# Electron affinity, minimum direct gap and ionisation energy of films with (110) faces: calculated values

Listed below are 15 films with (110) faces with their electron affinity, minimum direct gap and ionisation energy, calculated in VASP 6.6.1 at the HSE06+D3(BJ) level. The geometries had been relaxed with PBEsol before the present calculations.

```
crystal        crystal structure                     film  electron affinity (eV)  minimum direct gap (eV)  ionisation energy (eV)
BAs(110)                       –  14 Å, As at the surface                    4.48                      2.3                    5.50
SiC(110)             zinc blende          9.2 Å, H-capped                    2.77                      3.0                    5.75
Zn5S3O2(110)                   –   10 Å, O at the surface                    3.68                      2.5                    6.18
Zn5Se2S3(110)                  –  10 Å, Se at the surface                    3.06                      3.3                    6.32
InAs(110)            zinc blende                   10.8 Å                    3.91                      1.3                    5.24
ZnS(110)                       –   10 Å, S at the surface                    3.07                      3.7                    6.74
LiCl(110)              rock salt                    7.2 Å                    1.37                      6.4                    7.76
CuI(110)             zinc blende                   10.6 Å                    2.63                      2.9                    5.57
SrTe(110)              rock salt                    9.4 Å                    2.25                      2.6                    4.71
SnC(110)             zinc blende          8.9 Å, H-capped                    2.45                      2.7                    5.01
LiAsSe2(110)                C2/m                   10.9 Å                    4.53                      0.9                    5.47
GaCuSe2(110)               I-42d                    7.9 Å                    3.65                      2.2                    5.83
CdGeAs2(110)               I-42d                    4.2 Å                    4.16                      1.6                    5.73
InSb(110)            zinc blende                    6.9 Å                    4.26                      1.4                    4.93
AlSb(110)            zinc blende                    6.5 Å                    4.95                      0.9                    5.25
```

As a tendency, the crystals with the larger electron affinities have the smaller minimum direct gaps. ZnS(110) and SrTe(110) depart from this tendency. The electron affinity of ZnS(110) is larger (3.07 eV against 2.25 eV), but its minimum direct gap is larger (3.7 eV against 2.6 eV). A further exception concerns BAs(110) and InAs(110): BAs(110) has the larger electron affinity (4.48 eV against 3.91 eV), yet its minimum direct gap is larger (2.3 eV against 1.3 eV). Averaged over the 4 crystals that contain arsenic, the minimum direct gap is 1.5 eV. For the remaining crystals it is 2.9 eV.